### Density and mean nearest-neighbour distance in a set of crystals of space group P6_422

For this part of the report we calculated the density and mean nearest-neighbour distance of 15 crystals of space group P6_422 using PET-OMAD-S in UPET, and the results are collected in the table. Only the mean atomic mass is not a calculated result here. It follows from the formula alone.

| crystal | mean atomic mass (u) | density (g/cm³) | mean nearest-neighbour distance (Å) |
|---|---|---|---|
| MgTe | 75.95 | 4.3 | 2.810 |
| ZnTe | 96.49 | 6.4 | 2.665 |
| HfSi2 | 78.22 | 8.2 | 2.662 |
| NbSi2 | 49.69 | 5.7 | 2.571 |
| TaSi2 | 79.04 | 9.2 | 2.565 |
| WSi2 | 80.00 | 10.0 | 2.563 |
| MoSi2 | 50.71 | 6.4 | 2.551 |
| ZnSe | 72.18 | 5.9 | 2.476 |
| VSi2 | 35.70 | 4.8 | 2.472 |
| CrSi2 | 36.06 | 5.2 | 2.454 |
| HfO2 | 70.16 | 4.8 | 1.934 |
| SnO2 | 50.24 | 3.7 | 1.932 |
| GeO2 | 34.88 | 3.5 | 1.737 |
| SiO2 | 20.03 | 2.4 | 1.617 |
| CO2 | 14.67 | 3.0 | 1.387 |

When we compare the mean atomic mass with the mean nearest-neighbour distance, we see that a higher mean atomic mass usually comes with a larger mean nearest-neighbour distance. This does not hold for ZnSe and NbSi2, though: the mean atomic mass of ZnSe is higher (72.18 u compared with 49.69 u), yet its mean nearest-neighbour distance is smaller than that of NbSi2 (2.476 Å compared with 2.571 Å). MoSi2 (50.71 u) and SnO2 (50.24 u) hardly differ in mean atomic mass. Their mean nearest-neighbour distances, however, are 2.551 Å and 1.932 Å.